### Calculated effective electron mass and minimum direct gap of crystals that contain oxygen

The table below gives the effective electron mass and minimum direct gap of 14 crystals that contain oxygen, calculated with HLE17 in VASP 6.6.1. The structures used had previously been relaxed with r2SCAN. The column of mean atomic mass follows directly from each formula rather than from the calculations.

| crystal | structure | electron mass (mₑ) | mean atomic mass (u) | minimum direct gap (eV) |
|---|---|---|---|---|
| AgAu3Bi4O8 | Imm2 | 0.526 | 104 | 2.5 |
| In4AgAu3O8 | Imm2 | 0.371 | 80 | 0.6 |
| Ba6GeO8 | Fm-3m | 0.509 | 68 | 2.2 |
| Ba2TiPbO6 | Fm-3m | 0.365 | 63 | 1.5 |
| Al4AgAu3O8 | Imm2 | 0.533 | 58 | 1.3 |
| Sr6GeO8 | Fm-3m | 0.481 | 48 | 3.1 |
| ScAlSb2O6 | R3m | 0.657 | 41 | 4.1 |
| MgSb2O6 | P-42_1m | 0.243 | 40 | 0.3 |
| Zn2AgBO4 | I-42m | 0.348 | 39 | 2.6 |
| AgBO2 | I-42d | 0.494 | 38 | 3.1 |
| GeO2 | P3_121 | 0.518 | 35 | 4.3 |
| MgAs2O6 | P-42_1m | 0.245 | 30 | 0.4 |
| Ca6GeO8 | Fm-3m | 0.538 | 29 | 3.9 |
| NaBO2 | I-42d | 0.578 | 16 | 8.0 |

The values of effective electron mass span the interval between MgSb2O6, with 0.243 mₑ, and ScAlSb2O6, with 0.657 mₑ. On the whole, a larger minimum direct gap goes with a larger effective electron mass.

Compare Sr6GeO8 with Al4AgAu3O8: the minimum direct gap is 3.1 eV for Sr6GeO8 and 1.3 eV for Al4AgAu3O8, so larger for Sr6GeO8, whereas the effective electron mass of Sr6GeO8, 0.481 mₑ, is smaller than that of Al4AgAu3O8, 0.533 mₑ. Replacing one element by the next in its group does not move the effective electron mass consistently one way: Ca6GeO8 0.538 mₑ, Sr6GeO8 0.481 mₑ, Ba6GeO8 0.509 mₑ.